# The band gap, mean nearest-neighbour distance and effective electron mass of crystals of three elements

The table below lists the band gap, mean nearest-neighbour distance and effective electron mass of 16 crystals of three elements, all calculated with r2SCAN in the unnamed code.

```
crystal	band gap (eV)	mean nearest-neighbour distance (Å)	electron mass (mₑ)
Sc2Sn2O7 (C2/m)	3.5	1.967	0.5
Na2SO4 (Fddd)	5.9	1.724	0.5
TiSiO4 (P2_1/c)	1.9	1.796	1.6
ScAlO3 (I4/mcm)	3.2	1.907	1.2
Mg3SeS2 (Imm2)	3.6	2.471	0.3
MoTe3O12 (P4/m)	1.5	1.891	0.7
RbAgSe (half-Heusler)	0.8	3.125	0.1
ThPdSn (half-Heusler)	0.4	2.935	0.3
MgHfO3 (I4/mcm)	2.8	2.099	0.4
Mg6As3P (R-3m)	1.1	2.619	0.3
MgMoO4 (I4_1/a)	2.8	1.851	1.4
BeCd2Se3 (P3m1)	1.4	2.442	0.1
YNiSb (half-Heusler)	0.4	2.741	0.8
BaHfS3 (P6_3/mmc)	0.5	2.718	0.2
SrZrO3 (cubic perovskite)	3.9	2.245	0.5
Ti2SN2 (Cmc2_1)	1.6	1.975	1.0
```

Where the effective electron mass is larger, the mean nearest-neighbour distance is usually smaller. One pair that breaks the pattern is YNiSb and MgHfO3. Although YNiSb has a larger effective electron mass (0.8 mₑ, compared with 0.4 mₑ for MgHfO3), its mean nearest-neighbour distance is larger (2.741 Å, compared with 2.099 Å). If the table is split in two, the 3 crystals that contain selenium average 0.2 mₑ in effective electron mass, while the remaining ones average 0.7 mₑ.